Table of change in volume per atom and distance to the site's neighbours, point defects in crystals that contain lead

For 14 point defects in crystals that contain lead, the change in volume per atom and distance to the site's neighbours were calculated with LDA using VASP. The results are collected in the following table.

\begin{tabular}{lrrrr}
\hline
crystal & crystal structure & defect & change in volume (\%) & mean distance to neighbours (Å) \\
\hline
ZrTiPb2O6 & P4mm & Bi-doped, cell of 40 atoms & 4.184 & 2.17 \\
PbSe & rock salt & 6.25\% I & 1.812 & 3.21 \\
Pb3SeS2 & P-3m1 & Te-doped, cell of 24 atoms & 1.257 & 3.10 \\
ZrTi2Pb3O9 & Pmm2 & N-doped, cell of 30 atoms & 1.174 & 2.07 \\
Si3Ge4Pb & Amm2 & Bi-doped, cell of 32 atoms & 0.847 & 2.68 \\
HgPbTeS & R3m & Li-doped, cell of 32 atoms & -0.042 & 2.67 \\
TaPbS2 & P6\_3/mmc & Sb-doped, cell of 32 atoms & -0.375 & 2.82 \\
PbTe & rock salt & 6.25\% Sb & -0.445 & 3.11 \\
PbO & P6\_3mc & Bi-doped, cell of 32 atoms & -0.481 & 2.21 \\
TlPb & R-3m & 12.5\% Ga & -1.559 & 3.36 \\
Pb3TeSe2 & C2/m & 25\% As & -2.018 & 2.95 \\
Cd4PbSe5 & Imm2 & 12.5\% Al & -3.455 & 2.41 \\
Pb4Te2SeS & R3m & 25\% Al & -8.859 & 2.76 \\
PbO2 & Pa-3 & 25\% Ge & -8.965 & 1.92 \\
\hline
\end{tabular}

The distance to the site's neighbours ranges from 1.92 Å for PbO2 with 25% Ge to 3.36 Å for TlPb with 12.5% Ga. The table does not suggest any clear connection between the change in volume per atom and the distance to the site's neighbours. A similar change in volume per atom does not imply a similar distance to the site's neighbours: Pb4Te2SeS with 25% Al (-8.859 %) and PbO2 with 25% Ge (-8.965 %) have values of the distance to the site's neighbours of 2.76 Å and 1.92 Å. Taking the 4 crystals that contain oxygen as a group gives a mean distance to the site's neighbours of 2.09 Å, compared with 2.91 Å for the rest of the table.